Each of the 15 crystals that contain lithium in the table was calculated with PBEsol in VASP, and the table gives the resulting elastic constant C12, formation energy and Poisson's ratio.

| crystal | C12 (GPa) | formation energy (eV/atom) | Poisson's ratio |
|---|---|---|---|
| LiRuPb2 (Heusler) | 80.52 | 0.12 | 0.408 |
| LiZnC12 (P6/mmm) | 118.90 | 0.06 | 0.202 |
| LiCu2 (P6/mmm) | 78.21 | 0.05 | 0.381 |
| LiZn2Ru (Heusler) | 114.11 | −0.07 | 0.345 |
| LiAg7 (Fm-3m) | 88.88 | −0.07 | 0.340 |
| Li2AgGe (Heusler) | 51.67 | −0.25 | 0.336 |
| LiGeBSe4 (I-4) | 12.70 | −0.43 | 0.288 |
| BaLi4N2 (I4_1/amd) | 9.70 | −0.46 | 0.321 |
| Li4AsH (I4_1/a) | 23.24 | −0.53 | 0.335 |
| Li2Ag2TeSe (P4mm) | 15.56 | −0.58 | 0.333 |
| LiAl2Pd (Heusler) | 95.29 | −0.65 | 0.271 |
| Li3P (P6_3/mmc) | 22.48 | −0.71 | 0.165 |
| KLiS (P6_3/mmc) | 18.04 | −1.20 | 0.211 |
| RbLiO (P4/nmm) | 5.25 | −1.43 | 0.127 |
| Li3VO4 (I-42m) | 49.49 | −2.42 | 0.278 |

In most pairs of crystals, the one with the higher Poisson's ratio also has the higher formation energy. The comparison of Li4AsH with LiZnC12 runs against the tendency: the Poisson's ratio of Li4AsH is higher (0.335 against 0.202), whereas its formation energy is lower (−0.53 eV/atom against 0.06 eV/atom). The highest Poisson's ratio in the table belongs to LiRuPb2 (0.408), the lowest to RbLiO (0.127).